In the following table, 13 films with (110) faces that contain arsenic are compared by their minimum direct gap, ionisation energy and electron affinity, as calculated with HSE06@PBE in GPAW 26.7.0. The geometries come from an earlier relaxation with PBEsol.

```
crystal         crystal structure                     film  minimum direct gap (eV)  ionisation energy (eV)  electron affinity (eV)
In2SbAs(110)                    –   9 Å, As at the surface                    1.080                    4.96                    3.88
Al7Sb2As5(110)                  –  14 Å, Sb at the surface                    1.565                    5.08                    4.21
Ga5As2P3(110)                   –  10 Å, As at the surface                    2.201                    5.40                    4.00
In5As2P3(110)                   –  10 Å, As at the surface                    1.638                    5.28                    3.75
Mg2As2O7(110)                C2/m                   15.3 Å                    5.426                    9.02                    3.61
Ga2SbAs(110)                    –   8 Å, Sb at the surface                    1.578                    4.72                    3.64
GaAs(110)             zinc blende                    8.0 Å                    1.875                    5.31                    3.74
AlGaInAs3(110)             C222_1                   11.0 Å                    0.752                    4.79                    4.07
Ga3AsP2(110)               Cmc2_1                    3.8 Å                    2.932                    6.15                    3.27
Al2SbAs(110)                    –   9 Å, As at the surface                    1.571                    5.32                    3.89
GaAlAs2(110)               Pmn2_1                    3.6 Å                    0.702                    5.35                    4.65
Al5As2P3(110)                   –  10 Å, As at the surface                    1.997                    5.91                    4.42
BAs(110)              zinc blende                   16.9 Å                    2.284                    5.40                    4.37
```

Across the table, the minimum direct gap is usually larger where the ionisation energy is higher. Against this tendency, the minimum direct gap of GaAlAs2(110) is smaller than that of Ga2SbAs(110), 0.702 eV as opposed to 1.578 eV, even though GaAlAs2(110) has the higher ionisation energy of the two (5.35 eV as opposed to 4.72 eV). Among these crystals, Mg2As2O7(110) shows the largest minimum direct gap (5.426 eV), while GaAlAs2(110) shows the smallest (0.702 eV). Taken as a group, the 5 crystals that contain aluminium average 1.317 eV in minimum direct gap. The others average 2.377 eV.